For this sheet I ran LDA calculations in VASP 6.6.1 on 7 crystals that contain tungsten. The table gives the resulting band gap and effective hole mass. The geometries come from a prior relaxation with r2SCAN+D3(BJ). Unlike the other columns, the mean atomic mass comes from the formula and not from any calculation.

| crystal | structure | mean atomic mass (u) | band gap (eV) | hole mass (mₑ) |
|---|---|---|---|---|
| W2Mo2Te5S3 | Pm | 107.8 | 0.67 | 2.2 |
| WMo2Te3Se3 | Cm | 110.6 | 0.74 | 1.3 |
| WSeS | P-3m1 | 98.3 | 0.79 | 0.8 |
| W2MoTe3Se3 | Cm | 120.4 | 0.79 | 1.3 |
| W2Mo2Se7S | Pm | 95.4 | 0.82 | 0.9 |
| W4Se3S5 | Pm | 94.4 | 0.89 | 0.8 |
| WMoSeS3 | Cm | 75.8 | 0.89 | 0.8 |

The effective hole mass and the band gap tend to move in opposite directions: where the effective hole mass is larger, the band gap is mostly smaller. The tendency does not hold for W2Mo2Se7S and WSeS: although the effective hole mass of W2Mo2Se7S (0.9 mₑ) is larger than that of WSeS (0.8 mₑ), the band gap of W2Mo2Se7S (0.82 eV) is larger than that of WSeS (0.79 eV). Of the crystals in the table, 3 contain tellurium. Their mean band gap is 0.73 eV, against 0.85 eV for the remaining ones.